Here we look at 8 crystals of space group P4_2/mnm. The table shows their volume per atom and formation energy. We calculated these values with PBE, using VASP 6.6.1.

```json
[
  {"crystal": "ZrFe4As2", "volume per atom (Å³)": 13.6, "formation energy (eV/atom)": -0.40},
  {"crystal": "YFe4As2", "volume per atom (Å³)": 14.4, "formation energy (eV/atom)": -0.43},
  {"crystal": "Nb6V4Pt5", "volume per atom (Å³)": 16.1, "formation energy (eV/atom)": -0.44},
  {"crystal": "Ta6V4Au5", "volume per atom (Å³)": 16.8, "formation energy (eV/atom)": 0.00},
  {"crystal": "CoRu4W2Mo8", "volume per atom (Å³)": 15.0, "formation energy (eV/atom)": 0.02},
  {"crystal": "ScCr4P2", "volume per atom (Å³)": 12.9, "formation energy (eV/atom)": -0.58},
  {"crystal": "HfNi4As2", "volume per atom (Å³)": 13.3, "formation energy (eV/atom)": -0.50},
  {"crystal": "YNi4P2", "volume per atom (Å³)": 12.9, "formation energy (eV/atom)": -0.84}
]
```

A pattern appears when we sort by formation energy. As the formation energy becomes higher, the volume per atom mostly becomes larger. Some crystals may break the pattern. Take ZrFe4As2 and Nb6V4Pt5 as a counterexample. Their formation energy values are −0.40 eV/atom and −0.44 eV/atom. Their volume per atom values are 13.6 Å³ and 16.1 Å³. So ZrFe4As2 has the higher formation energy, but its volume per atom is smaller.